**Numerical results for crystals with the wurtzite structure that contain sulfur: density and lattice parameter c**

The following table holds the density and lattice parameter c of 7 crystals with the wurtzite structure that contain sulfur. The values come from calculations in VASP 6.6.1 with r2SCAN+D3(BJ).

```
crystal,density (g/cm³),c (Å)
LuS,6.8,7.534
ZnS,4.2,6.212
CuS,4.7,6.189
CdS,4.8,6.745
BeS,2.4,5.637
HgS,7.5,6.821
AsS,3.7,5.123
```

HgS shows the highest density in the table, 7.5 g/cm³. The lowest density, 2.4 g/cm³, belongs to BeS. Ordering the crystals by density shows that the lattice parameter c is generally larger where the density is higher. Compared with ZnS, CuS has a higher density (4.7 g/cm³ against 4.2 g/cm³) but a lattice parameter c that is smaller (6.189 Å against 6.212 Å). This pair runs against the tendency. Replacing one element by the next one down its group gives the series ZnS 4.2 g/cm³, CdS 4.8 g/cm³, HgS 7.5 g/cm³. The density increases at each step.